Below: ionisation energy, band gap and electron affinity for 8 single layers, as calculated with PBE+D4 in CP2K 2026.2. Structures used here came from an earlier relaxation with PBE.

```
crystal  ionisation energy (eV)  band gap (eV)  electron affinity (eV)
Mg3CdI8                   6.614          2.594                   4.021
MgCdI4                    6.513          2.424                   4.089
InSe                      5.952          1.390                   4.561
CdI2                      6.453          2.559                   3.894
InS                       6.411          1.648                   4.763
MgI2                      6.785          3.681                   3.104
InTe                      5.370          1.330                   4.040
MgCd3I8                   6.493          2.502                   3.991
```

A higher ionisation energy tended to go with a larger band gap in this table. MgCdI4 and CdI2 were one exception. Although MgCdI4 had the higher ionisation energy (6.513 eV, against 6.453 eV for CdI2), its band gap of 2.424 eV was smaller than the 2.559 eV of CdI2.